# Table of volume per atom and basal-plane lattice thermal conductivity at 300 K for crystals that contain indium

The table below lists the volume per atom and basal-plane lattice thermal conductivity at 300 K of 6 crystals that contain indium, all calculated with PET-MAD-S 1.6+D3(BJ) in UPET 0.3.1.

<table>
<tr><th>crystal</th><th>structure</th><th>volume per atom (Å³)</th><th>basal-plane lattice thermal conductivity at 300 K (W/(m K))</th></tr>
<tr><td>GaInO3</td><td>R32</td><td>11.1</td><td>10.62</td></tr>
<tr><td>ScInO3</td><td>R32</td><td>12.1</td><td>11.32</td></tr>
<tr><td>AlInAs2</td><td>P-4m2</td><td>25.1</td><td>26.76</td></tr>
<tr><td>AlIn2Sb3</td><td>I-4m2</td><td>32.5</td><td>12.29</td></tr>
<tr><td>InP</td><td>wurtzite</td><td>25.4</td><td>66.44</td></tr>
<tr><td>InCuO2</td><td>P6_3/mmc</td><td>13.5</td><td>14.63</td></tr>
</table>

There is a rough trend. A larger volume per atom usually comes with a higher basal-plane lattice thermal conductivity at 300 K. AlIn2Sb3 and AlInAs2 go against this. AlIn2Sb3 has the larger volume per atom of the two (32.5 Å³ against 25.1 Å³), yet its basal-plane lattice thermal conductivity at 300 K is lower: 12.29 W/(m K) against 26.76 W/(m K). Look at AlInAs2 and InP: volume per atom of 25.1 Å³ and 25.4 Å³, nearly equal, basal-plane lattice thermal conductivity at 300 K of 26.76 W/(m K) and 66.44 W/(m K), clearly not. AlIn2Sb3 has the largest volume per atom in the table at 32.5 Å³, and GaInO3 the smallest at 11.1 Å³.